Crystals with the Heusler structure and their calculated formation energy, lattice parameter a and Fermi velocity

For 9 crystals with the Heusler structure, the formation energy, lattice parameter a and Fermi velocity listed here were obtained from calculations with HSE06, carried out in the unnamed plane-wave code.

\begin{tabular}{lrrr}
\hline
crystal & formation energy (eV/atom) & a (Å) & mean Fermi velocity (×10⁵ m/s) \\
\hline
Al2NiPt & -0.936 & 5.95 & 10.499 \\
Al2CuIr & -0.687 & 5.98 & 10.115 \\
NiPd2Sn & -0.453 & 6.21 & 8.456 \\
MgScCu2 & -0.206 & 6.41 & 6.027 \\
TaNbW2 & -0.067 & 6.44 & 7.206 \\
AgPd2Sn & -0.531 & 6.44 & 11.559 \\
AuPd2Sn & -0.520 & 6.45 & 11.975 \\
MgScAu2 & -0.760 & 6.67 & 8.926 \\
MgScAg2 & -0.268 & 6.75 & 6.484 \\
\hline
\end{tabular}

A tendency is apparent: the Fermi velocity is mostly lower in those crystals where the formation energy is higher. An exception is found in AuPd2Sn and MgScAu2. The formation energy of AuPd2Sn is higher (-0.520 eV/atom against -0.760 eV/atom), but its Fermi velocity, at 11.975 ×10⁵ m/s, is higher than that of MgScAu2, at 8.926 ×10⁵ m/s. The formation energy decreases at every step of the series MgScCu2 -0.206 eV/atom, MgScAg2 -0.268 eV/atom, MgScAu2 -0.760 eV/atom, in which a single element is replaced by the next one down its group. The values of formation energy lie between -0.936 eV/atom, found for Al2NiPt, and -0.067 eV/atom, found for TaNbW2.